Calculated band gap, ionisation energy and electron affinity of films with (10-10) faces

The table below lists the band gap, ionisation energy and electron affinity of 15 films with (10-10) faces. All values were calculated with PBEsol in GPAW 26.7.0. We took the structures as relaxed with PBE and did not relax them again.

| crystal | crystal structure | film | band gap (eV) | ionisation energy (eV) | electron affinity (eV) |
|---|---|---|---|---|---|
| LuF3(10-10) | P-3m1 | 13.4 Å | 6.60 | 8.69 | 2.1 |
| ZnS(10-10) | wurtzite | 6.7 Å | 2.28 | 6.06 | 3.8 |
| MgTe(10-10) | wurtzite | 4.0 Å | 2.92 | 5.88 | 3.0 |
| ZnSe(10-10) | wurtzite | 3.5 Å | 2.42 | 5.78 | 3.4 |
| Zn4SeS3(10-10) | – | 13 Å, Se at the surface | 1.67 | 5.61 | 3.9 |
| CsTlI2(10-10) | P-3m1 | 18.0 Å | 2.75 | 5.57 | 2.8 |
| CdTe(10-10) | wurtzite | 8.1 Å | 1.41 | 5.40 | 4.0 |
| BeTe(10-10) | wurtzite | 13.8 Å | 1.94 | 5.24 | 3.3 |
| CsInI2(10-10) | P-3m1 | 17.9 Å | 2.38 | 5.21 | 2.8 |
| PbSnS2(10-10) | R-3m | 7.3 Å | 0.76 | 5.06 | 4.3 |
| GaAs(10-10) | wurtzite | 14.0 Å | 0.70 | 4.93 | 4.2 |
| CuCl(10-10) | wurtzite | 6.6 Å | 1.02 | 4.72 | 3.7 |
| Si(10-10) | P6_3/mmc | 16.7 Å, H-capped | 0.53 | 4.43 | 3.9 |
| SiGe(10-10) | wurtzite | 10.3 Å, H-capped | 0.88 | 4.30 | 3.4 |
| LiMgP(10-10) | P-62m | 5.7 Å | 0.30 | 3.94 | 3.6 |

The ionisation energy and the band gap tend to go together in this table: a higher ionisation energy usually comes with a larger band gap. The trend does not hold for ZnS(10-10) and CsTlI2(10-10). The ionisation energy is 6.06 eV for ZnS(10-10) and 5.57 eV for CsTlI2(10-10), while the band gap is 2.28 eV and 2.75 eV respectively, so the band gap of ZnS(10-10) is smaller. The band gap ranges from 0.30 eV for LiMgP(10-10) to 6.60 eV for LuF3(10-10).